The table lists ionisation energy, minimum direct gap and electron affinity for 14 films with (100) faces, calculated with HSE06@PBE in GPAW. Relaxation of the structures had been done earlier, with PBE.

| crystal | crystal structure | film | ionisation energy (eV) | minimum direct gap (eV) | electron affinity (eV) |
|---|---|---|---|---|---|
| SnO2(100) | Pbcn | 4.8 Å | 9.202 | 2.80 | 6.421 |
| MgSiO3(100) | C2/m | 18.9 Å | 9.098 | 6.43 | 2.825 |
| HfGeO4(100) | Cmmm | 9.9 Å | 8.952 | 2.21 | 6.745 |
| Zr2SiSnO8(100) | I-4m2 | 3.4 Å | 7.864 | 4.31 | 3.785 |
| MgZnO2(100) | Pmn2_1 | 9.9 Å | 7.255 | 3.82 | 3.472 |
| BaClF(100) | P4/nmm | 6.6 Å | 7.016 | 5.98 | 1.031 |
| CsLiBr2(100) | P4/nmm | 10.5 Å | 6.888 | 5.36 | 1.531 |
| MgH2(100) | rutile | 9.0 Å | 6.853 | 4.88 | 2.288 |
| Al2GaP3(100) | I-4m2 | 7.8 Å | 6.114 | 2.56 | 3.975 |
| Al3AsP2(100) | Pmn2_1 | 7.9 Å | 6.097 | 2.35 | 4.005 |
| ZrHfO4(100) | Pmmn | 5.4 Å | 6.066 | 4.41 | 1.652 |
| AlIn2As3(100) | I-4m2 | 6.4 Å | 5.351 | 1.42 | 4.423 |
| Si5Ge(100) | Imm2 | 5.8 Å, H-capped | 5.226 | 2.19 | 3.034 |
| SiGe(100) | Pmma | 5.9 Å, H-capped | 5.103 | 2.19 | 2.914 |

On the whole, the electron affinity is smaller for crystals whose minimum direct gap is larger. An exception: SnO2(100) has a larger minimum direct gap than Si5Ge(100) (2.80 eV against 2.19 eV), yet its electron affinity is larger (6.421 eV against 3.034 eV).